## Computed band gap and effective electron mass of selected crystals that contain nitrogen

Calculations were carried out with CP2K at the PBE level for 7 crystals that contain nitrogen. The band gap and effective electron mass obtained are listed below. The geometries used were obtained from a preceding relaxation with PBEsol. The mean atomic mass was determined from the formula of each crystal, not from the calculations.

```
crystal       structure  band gap (eV)  mean atomic mass (u)  electron mass (mₑ)
Al3BN4               Pm           4.33                    18                0.39
Sc3AlBN5             Cm           0.77                    24                0.55
TiSi4GeN8            Pm           2.05                    25                1.43
Mg4SiGeSn2N8         P1           2.06                    34                0.22
SiGe2Sn3N8           Pm           1.17                    46                0.22
HfGe5N8            R-3m           0.93                    47                0.16
GeSn5N8           F-43m           0.41                    56                0.09
```

The extremes of the effective electron mass are given by TiSi4GeN8 with 1.43 mₑ at the upper end and by GeSn5N8 with 0.09 mₑ at the lower end. Where the mean atomic mass is higher, the effective electron mass is mostly smaller. Not every pair fits. For TiSi4GeN8 the mean atomic mass is 25 u and the effective electron mass is 1.43 mₑ. For Al3BN4 they are 18 u and 0.39 mₑ. The effective electron mass of TiSi4GeN8 is larger, although its mean atomic mass is higher. Averaged over the 3 crystals that contain tin, the effective electron mass is 0.18 mₑ. For the remaining crystals, the average is 0.63 mₑ. Band gaps calculated with PBE are usually smaller than measured ones.